### Crystals of space group I4/mmm that contain oxygen: minimum direct gap and mean nearest-neighbour distance

The table lists the minimum direct gap and mean nearest-neighbour distance of 14 crystals of space group I4/mmm that contain oxygen. The values were calculated with r2SCAN in the unnamed plane-wave code.

| crystal | minimum direct gap (eV) | mean nearest-neighbour distance (Å) |
|---|---|---|
| SiO2 | 6.08 | 1.60 |
| Sr4Hf3O10 | 4.46 | 2.20 |
| Sr3Sn2O7 | 3.45 | 2.17 |
| Ba3Lu2O6 | 2.88 | 2.26 |
| Sr4Ti3O10 | 2.61 | 2.11 |
| Hf2Pb3O7 | 2.48 | 2.19 |
| Ba3Sc2O6 | 2.41 | 2.21 |
| Ta2O5 | 2.15 | 1.91 |
| Li2PbSb2O7 | 1.85 | 2.04 |
| In2Pb3O6 | 1.63 | 2.19 |
| Ba3Bi2O6 | 1.33 | 2.32 |
| In2Ge3O6 | 1.09 | 2.01 |
| In2Sn3O6 | 0.40 | 2.14 |
| Zr3GeO8 | 0.29 | 2.13 |

In this table, the minimum direct gap and the mean nearest-neighbour distance show no clear relation.